Crystals that contain titanium, computed mean nearest-neighbour distance, density and formation energy

For 15 crystals that contain titanium, mean nearest-neighbour distance, density and formation energy were computed. The method was PBEsol, and the program was VASP. The table shows the results.

<table>
<tr><th>crystal</th><th>structure</th><th>mean nearest-neighbour distance (Å)</th><th>density (g/cm³)</th><th>formation energy (eV/atom)</th></tr>
<tr><td>Ti2MoCN2</td><td>Imm2</td><td>2.0980</td><td>6.6</td><td>-1.205</td></tr>
<tr><td>TiNi2RuSi8</td><td>Cmmm</td><td>2.3580</td><td>4.8</td><td>-0.390</td></tr>
<tr><td>Ti2Co2SiGe</td><td>P-6</td><td>2.3963</td><td>6.7</td><td>-0.767</td></tr>
<tr><td>ZrTi3S5O3</td><td>Amm2</td><td>2.0756</td><td>3.6</td><td>-1.881</td></tr>
<tr><td>TiAlWSn3</td><td>Cc</td><td>2.7545</td><td>8.5</td><td>-0.059</td></tr>
<tr><td>TiNiGePb</td><td>Pmn2_1</td><td>2.5687</td><td>9.0</td><td>-0.268</td></tr>
<tr><td>TiTa</td><td>I4_1/amd</td><td>2.8072</td><td>11.2</td><td>0.059</td></tr>
<tr><td>TiWSi2</td><td>Pm</td><td>2.5066</td><td>8.4</td><td>-0.458</td></tr>
<tr><td>Mg2HfTiO6</td><td>I4/m</td><td>2.0056</td><td>5.5</td><td>-2.900</td></tr>
<tr><td>TiV3Co3PdSi4</td><td>Pm</td><td>2.3330</td><td>6.7</td><td>-0.694</td></tr>
<tr><td>TiCu2</td><td>Cmcm</td><td>2.5534</td><td>7.5</td><td>-0.115</td></tr>
<tr><td>TiGe3O6</td><td>P4/mmm</td><td>2.0261</td><td>5.5</td><td>-1.672</td></tr>
<tr><td>TiSb</td><td>NiAs type</td><td>2.7754</td><td>6.6</td><td>-0.506</td></tr>
<tr><td>ZrTi3NbN5</td><td>I4mm</td><td>2.1056</td><td>6.5</td><td>-1.770</td></tr>
<tr><td>Ti2SiGe3</td><td>P2/c</td><td>2.5875</td><td>6.3</td><td>-0.541</td></tr>
</table>

TiTa has the largest mean nearest-neighbour distance in the table, 2.8072 Å. The smallest mean nearest-neighbour distance belongs to Mg2HfTiO6, with 2.0056 Å. Sorted by mean nearest-neighbour distance, the crystals show a mostly rising formation energy. A crystal with a larger mean nearest-neighbour distance usually has a higher formation energy. Compare TiSb and TiCu2. For TiSb, the mean nearest-neighbour distance is 2.7754 Å, for TiCu2 it is 2.5534 Å. So the mean nearest-neighbour distance of TiSb is larger. But the formation energy of TiSb, -0.506 eV/atom, is lower than that of TiCu2, -0.115 eV/atom. For Mg2HfTiO6 and TiGe3O6, the mean nearest-neighbour distance is close: 2.0056 Å and 2.0261 Å. The formation energy, however, is -2.900 eV/atom for Mg2HfTiO6 and -1.672 eV/atom for TiGe3O6.